Summary of band gaps across crystals that contain oxygen

For 7 crystals that contain oxygen, the table lists band gaps. These are calculated values, obtained with rev-vdW-DF2 in VASP 6.6.1. These calculations start from structures relaxed earlier with r2SCAN. The mean atomic mass follows from the formula alone and needs no calculation of this kind.

```
crystal    structure  mean atomic mass (u)  band gap (eV)
HfGeO4          P321                 52.52          3.821
V3MoO8          C2/m                 31.40          0.000
SnO2          P6_222                 50.24          1.947
HfSiO4        I4_1md                 45.10          3.341
LuMg2TaO6     P4/mmm                 50.05          0.000
CuO         P4_2/mmc                 39.77          0.000
Ba2TaInO6      Fm-3m                 66.64          4.297
```

Compare SnO2 and LuMg2TaO6: nearly equal in mean atomic mass (50.24 u, 50.05 u), yet clearly apart in band gap (1.947 eV, 0.000 eV). If you compare two crystals, the one with the higher mean atomic mass usually has the larger band gap as well. There are exceptions, such as SnO2 compared with HfSiO4. The mean atomic mass is higher for SnO2, at 50.24 u rather than 45.10 u, and yet the band gap is smaller, at 1.947 eV rather than 3.341 eV.